Calculated longitudinal speed of sound and basal-plane Drude plasma energy of crystals of space group P4/mmm

Calculated values of longitudinal speed of sound and basal-plane Drude plasma energy follow for 9 crystals of space group P4/mmm. Method: PBEsol. Program: GPAW 26.7.0.

```
crystal  longitudinal speed of sound (km/s)  basal-plane Drude plasma energy (eV)
TaCo2Cu                                 5.7                                 2.865
Ta2CuW                                  4.5                                 4.771
Ta2IrW                                  4.6                                 5.161
AlGaIr2                                 4.8                                 4.844
TaIr                                    4.8                                 7.667
Nb2RuMo                                 6.1                                 4.466
NbMoGe4                                 6.3                                 4.107
TiAl                                    7.5                                 5.083
TiGa                                    6.0                                 5.216
```

Of the crystals listed, TiAl has the highest longitudinal speed of sound (7.5 km/s). The lowest belongs to Ta2CuW (4.5 km/s). There is no clear relation between the longitudinal speed of sound and the basal-plane Drude plasma energy in this table. Mean longitudinal speed of sound: 4.7 km/s for the 3 crystals that contain iridium, 6.0 km/s for the rest.